The table below collects the net spin moments per atom for 10 crystals that contain vanadium, computed with r2SCAN in the unnamed plane-wave code. These calculations start from structures relaxed earlier with another method, namely LDA. Unlike the other columns, the mean atomic mass follows from the formula alone.

| crystal | mean atomic mass (u) | net moment per atom (μB) |
|---|---|---|
| TaNbVWO8 (Pm) | 53 | 0.229 |
| TiNb2VO8 (Cm) | 34 | 0.190 |
| Nb2VWO8 (P2/m) | 46 | 0.224 |
| TiVPb2S6 (Pmm2) | 71 | 0.101 |
| V4FeCuO12 (P-1) | 29 | 0.278 |
| TiNbVWO8 (Cm) | 42 | 0.132 |
| TiTaNbVO8 (Cm) | 42 | 0.210 |
| TiVPb2Se6 (Pmm2) | 99 | 0.107 |
| TiNbVMoO8 (Cm) | 35 | 0.264 |
| Ta2VWO8 (P2/m) | 60 | 0.165 |

Nothing in the table has a net spin moment per atom above that of V4FeCuO12, 0.278 μB, or below that of TiVPb2S6, 0.101 μB. There's a trend here: go to a higher mean atomic mass and the net spin moment per atom tends to be smaller. Not every pair fits. With 53 u, TaNbVWO8 has a higher mean atomic mass than TiNb2VO8 (34 u), and still its net spin moment per atom of 0.229 μB is larger than that of TiNb2VO8, 0.190 μB.